The following table gives calculated band gap, electron affinity and ionisation energy for 12 sheets that contain germanium. The calculations used HSE06 as implemented in VASP 6.6.1. A relaxation with rev-vdW-DF2 preceded these calculations and supplied the crystal structures.

```
crystal                             form  band gap (eV)  electron affinity (eV)  ionisation energy (eV)
Ge2BiSbSe5          parallel, Se over Se            0.9                   4.629                    5.54
GeSe                            5 layers            1.3                   3.579                    4.84
GeBi2Te4                        2 layers            1.0                   4.175                    5.17
GeSnS3                          2 layers            2.3                   3.629                    5.97
GeTe                        single layer            0.5                   4.438                    4.97
La2GeI2                         2 layers            0.7                   4.364                    5.09
Sc2Ge2Se5                   single layer            1.4                   4.726                    6.09
GeC         turned 180°, C over a hollow            1.8                   3.551                    5.39
Ge3SnSe4                        2 layers            1.3                   3.566                    4.89
TiGeO3                      single layer            2.9                   3.471                    6.35
GeSb2Te4                        2 layers            0.6                   4.136                    4.75
GeS                             3 layers            2.0                   3.285                    5.30
```

Where the ionisation energy is higher, the band gap is usually larger too. La2GeI2 has a higher ionisation energy than GeSe (5.09 eV against 4.84 eV), yet its band gap is smaller, at 0.7 eV against 1.3 eV. Of all entries, the largest band gap belongs to TiGeO3 (2.9 eV) and the smallest band gap to GeTe (0.5 eV). Of the entries, 3 contain tellurium. Their band gap averages 0.7 eV, against 1.6 eV for the others.